# Mean nearest-neighbour distance, formation energy, effective electron mass and band gap of crystals that contain chlorine

For 11 crystals that contain chlorine, the table gives the mean nearest-neighbour distance, formation energy, effective electron mass and band gap as calculated in VASP 6.6.1 at the LAK level.

```
crystal	structure	mean nearest-neighbour distance (Å)	formation energy (eV/atom)	electron mass (mₑ)	band gap (eV)
KHCl2	I4/mcm	1.97	-1.4944	0.43	6.341
Li5PS4Cl2	Amm2	2.22	-1.4727	1.16	3.446
SnPbSb2Cl2O4	Amm2	2.40	-1.5562	0.41	2.510
SnPbBiSbCl2O4	Cm	2.42	-1.5542	0.43	2.305
K5PS4Cl2	Amm2	2.65	-1.5422	0.55	3.044
NaAgCl2	R-3m	2.80	-1.5145	0.39	3.267
Cs2AgSbCl6	Fm-3m	2.90	-1.6165	0.38	1.936
Cs2Cd2Br5Cl	I4/mmm	2.98	-1.7029	0.22	1.802
CsSrBrCl2	P4mm	3.04	-2.5912	0.42	5.232
K4ICl3	Pm-3m	3.25	-2.1314	0.42	5.054
K4I3Cl	Pm-3m	3.45	-1.9064	0.36	4.616
```

The mean nearest-neighbour distance and the formation energy tend to move in opposite directions: a larger mean nearest-neighbour distance usually comes with a lower formation energy. NaAgCl2 and SnPbSb2Cl2O4 go against this tendency. NaAgCl2 has the larger mean nearest-neighbour distance (2.80 Å against 2.40 Å), yet its formation energy is higher: -1.5145 eV/atom against -1.5562 eV/atom. The mean nearest-neighbour distance is largest for K4I3Cl, at 3.45 Å, and smallest for KHCl2, at 1.97 Å. Calculations of this kind do not show whether all of these crystals can be made. Some of them exist only on paper.